## Change in volume per atom and distance to the site's neighbours for a set of carbon-doped crystals

The table lists the change in volume per atom and distance to the site's neighbours of 8 carbon-doped crystals, calculated with PBEsol in VASP 6.6.1.

```
crystal    crystal structure                                                               defect  change in volume (%)  mean distance to neighbours (Å)
Y2Sc3N5                 C2/m                                            C-doped, cell of 30 atoms                  0.74                            2.360
Al2GaBP3N               Amm2                                            C-doped, cell of 32 atoms                  0.15                            1.963
Al2PN                    R3m                                            C-doped, cell of 28 atoms                 −4.55                            1.943
WB2                 P6_3/mmc                                            C-doped, cell of 24 atoms                 −0.94                            1.746
Sc3AlN4                 Pmmm  C-doped, +0.75% biaxial strain in the (100) plane, cell of 32 atoms                  0.42                            2.186
AlIn3N4                  R3m                                            C-doped, cell of 32 atoms                  0.36                            2.146
P3N5                    Imm2                                            C-doped, cell of 32 atoms                  0.17                            1.677
KN3                   I4/mcm   C-doped, +1.5% biaxial strain in the (001) plane, cell of 32 atoms                  1.22                            2.568
```

There is a general trend in the table. When the change in volume per atom is larger, the distance to the site's neighbours is in most cases larger as well. Compare C-doped P3N5 with C-doped Al2PN: the change in volume per atom is larger for C-doped P3N5 (0.17 %) than for C-doped Al2PN (−4.55 %), while the distance to the site's neighbours of C-doped P3N5 (1.677 Å) is smaller than that of C-doped Al2PN (1.943 Å). This is an exception to the tendency. Among the crystals, 3 contain phosphorus. Their mean change in volume per atom is −1.41 %, while the other crystals have a mean of 0.36 %.